The table covers 8 films with (110) faces. For each one it lists the mean nearest-neighbour distance, surface energy and density of states near the Fermi level, as calculated in SIESTA 5.4.2 with WC.

| crystal | crystal structure | film | mean nearest-neighbour distance (Å) | surface energy (J/m²) | DOS within 0.2 eV of the Fermi level (states/eV per atom) |
|---|---|---|---|---|---|
| InBi(110) | zinc blende | 7.3 Å | 2.9300 | 0.37 | 0.12 |
| LuS(110) | rock salt | 9.4 Å | 2.6156 | 1.35 | 0.67 |
| ZnNi(110) | P4/mmm | 5.8 Å | 2.4334 | 2.26 | 0.54 |
| Al3Rh(110) | P4/mmm | 6.0 Å | 2.6139 | 1.73 | 0.64 |
| LiPd2Sb(110) | Heusler | 9.0 Å | 2.6589 | 0.96 | 0.49 |
| NiCu(110) | P4/mmm | 7.0 Å | 2.4244 | 2.50 | 1.69 |
| Ti(110) | fcc | 10.0 Å | 2.7685 | 2.23 | 1.65 |
| FeNi(110) | P4/mmm | 3.5 Å | 2.3931 | 3.04 | 0.98 |

Of all the crystals listed, InBi(110) has the largest mean nearest-neighbour distance (2.9300 Å) and FeNi(110) the smallest (2.3931 Å). In most cases, going to a crystal with a larger mean nearest-neighbour distance brings a lower surface energy. A counterexample is Ti(110), which has a larger mean nearest-neighbour distance than LuS(110) (2.7685 Å against 2.6156 Å) and still a surface energy that is higher (2.23 J/m² against 1.35 J/m²).